Below, 15 crystals of three elements with their mean nearest-neighbour distance and minimum optical phonon frequency, each value calculated at the PBEsol level in GPAW.

| crystal | structure | mean nearest-neighbour distance (Å) | min. optical phonon at Γ (cm⁻¹) |
|---|---|---|---|
| Ge3SeS2 | I4/mmm | 2.6508 | -89.9 |
| NaLiS2 | P3m1 | 2.4473 | -48.9 |
| LiAuS | P6_3/mmc | 2.6054 | -46.2 |
| LiSbTe2 | P-42_1m | 2.8660 | -26.1 |
| CdPbSe2 | Pmn2_1 | 2.8114 | 32.0 |
| SiGeSn2 | P-4m2 | 2.6120 | 55.1 |
| MgCuP | Pnma | 2.4501 | 76.5 |
| GaBAs2 | R3m | 2.1774 | 78.8 |
| Al2BAs3 | I-4m2 | 2.3017 | 79.9 |
| RuWN | P4/nmm | 2.2944 | 83.5 |
| Y3InC | Pm-3m | 2.6316 | 99.9 |
| RbNaF2 | R-3m | 2.4980 | 104.8 |
| ZrSO | P2_13 | 2.2371 | 138.2 |
| NaCrO2 | R-3m | 2.0951 | 188.5 |
| CrMoC2 | P-3m1 | 2.0833 | 250.3 |

- The highest minimum optical phonon frequency in the table belongs to CrMoC2 (250.3 cm⁻¹), the lowest to Ge3SeS2 (-89.9 cm⁻¹).
- Minimum optical phonon frequency and mean nearest-neighbour distance run against each other here: a higher minimum optical phonon frequency mostly comes with a smaller mean nearest-neighbour distance.
- Compare Y3InC with NaLiS2: minimum optical phonon frequency 99.9 cm⁻¹ against -48.9 cm⁻¹, so Y3InC has the higher minimum optical phonon frequency. Its mean nearest-neighbour distance, 2.6316 Å, is still larger than the 2.4473 Å of NaLiS2.
- A further exception is RbNaF2 against GaBAs2. RbNaF2 has 104.8 cm⁻¹ for minimum optical phonon frequency and GaBAs2 has 78.8 cm⁻¹, so RbNaF2 has the higher minimum optical phonon frequency, while the mean nearest-neighbour distance of RbNaF2 (2.4980 Å) is larger than that of GaBAs2 (2.1774 Å).
- Splitting the table, the 3 crystals that contain lithium average -40.4 cm⁻¹ in minimum optical phonon frequency, against 91.5 cm⁻¹ for all others.

Read the minus signs in the phonon frequencies as imaginary frequencies. Where they appear, the structure is not stable in the form used for the calculation.